Surface energy and mean nearest-neighbour distance of films that contain tungsten

The values in this table are surface energy and mean nearest-neighbour distance for 9 films that contain tungsten, calculated in MACE 0.3.16 at the MACE-MPA-0 level.

```
crystal        crystal structure    film  surface energy (J/m²)  mean nearest-neighbour distance (Å)
W5Mo(010)                   Cmmm  20.2 Å                    3.2                                2.731
W4Mo3(001)                I4/mmm  11.0 Å                    4.0                                2.713
Ta2RuW(110)               P4/mmm   4.5 Å                    2.6                                2.648
TiW(100)                  P2_1/m   8.2 Å                    2.5                                2.627
NiW(101)                  P4/mmm  10.8 Å                    2.5                                2.611
W2Si3Ge(001)                Imma   8.0 Å                    2.0                                2.564
WMoC(010)                 Pna2_1   6.1 Å                    3.2                                2.082
Sr2MgWO6(100)               I4/m   8.3 Å                    1.3                                2.021
TaWN2(11-20)                P3m1   7.5 Å                    1.0                                1.970
```

On the whole, the surface energy rises along with the mean nearest-neighbour distance: where the mean nearest-neighbour distance is larger, the surface energy is usually higher too. TiW(100) goes against this. Its mean nearest-neighbour distance is larger than that of WMoC(010) (2.627 Å against 2.082 Å), yet its surface energy is lower (2.5 J/m² against 3.2 J/m²). The mean nearest-neighbour distance is largest for W5Mo(010), with 2.731 Å, and smallest for TaWN2(11-20), with 1.970 Å.